Crystals with the cubic Laves structure: longitudinal speed of sound, Debye temperature, bulk modulus and lattice parameter a

For 6 crystals with the cubic Laves structure, the longitudinal speed of sound, Debye temperature, bulk modulus and lattice parameter a were calculated with SevenNet-l3i5, using SevenNet 0.13.0. The results are collected in the table that follows.

| crystal | longitudinal speed of sound (km/s) | elastic Debye temperature (K) | bulk modulus (GPa) | a (Å) |
|---|---|---|---|---|
| SrAl2 | 4.84 | 297.0 | 48.6 | 8.29 |
| LuAl2 | 4.52 | 295.9 | 83.6 | 7.75 |
| CaAl2 | 6.12 | 381.9 | 57.9 | 8.02 |
| HfNb2 | 3.80 | 90.9 | 139.3 | 7.81 |
| NbZn2 | 5.21 | 354.3 | 147.2 | 7.14 |
| BaAl2 | 4.15 | 235.9 | 45.7 | 8.57 |

The spread in lattice parameter a is bounded by NbZn2, at 7.14 Å, and BaAl2, at 8.57 Å. The table points to an inverse tendency: the lattice parameter a mostly declines as the bulk modulus grows. One departure from the rule concerns HfNb2 and LuAl2. Although HfNb2 has the higher bulk modulus (139.3 GPa, compared with 83.6 GPa), its lattice parameter a of 7.81 Å is larger than the 7.75 Å of LuAl2. Replacing one element by its heavier neighbours in the same group raises the lattice parameter a each time: CaAl2 8.02 Å, SrAl2 8.29 Å, BaAl2 8.57 Å.